For 8 sheets that contain selenium, the density of states near the Fermi level and mean nearest-neighbour distance were calculated with PBE in GPAW and are given in the table.

```
crystal	DOS within 0.2 eV of the Fermi level (states/eV per atom)	mean nearest-neighbour distance (Å)
TiSnTe2Se2	0.3	2.666
GaCuTeSe	0.6	2.472
Y3Se4	0.3	2.820
TaWSeS3	0.5	2.459
MoSe2	0.4	2.541
TaSnSe4	0.4	2.634
Hf3TiTe4Se4	0.2	2.702
Bi3Se4	0.3	2.926
```

The highest density of states near the Fermi level in the table belongs to GaCuTeSe (0.6 states/eV per atom), the lowest to Hf3TiTe4Se4 (0.2 states/eV per atom). The tendency is clear but not strict: a larger mean nearest-neighbour distance usually means a lower density of states near the Fermi level. The tendency fails for Bi3Se4 and Hf3TiTe4Se4. Although Bi3Se4 has the larger mean nearest-neighbour distance (2.926 Å against 2.702 Å), its density of states near the Fermi level is higher (0.3 states/eV per atom against 0.2 states/eV per atom).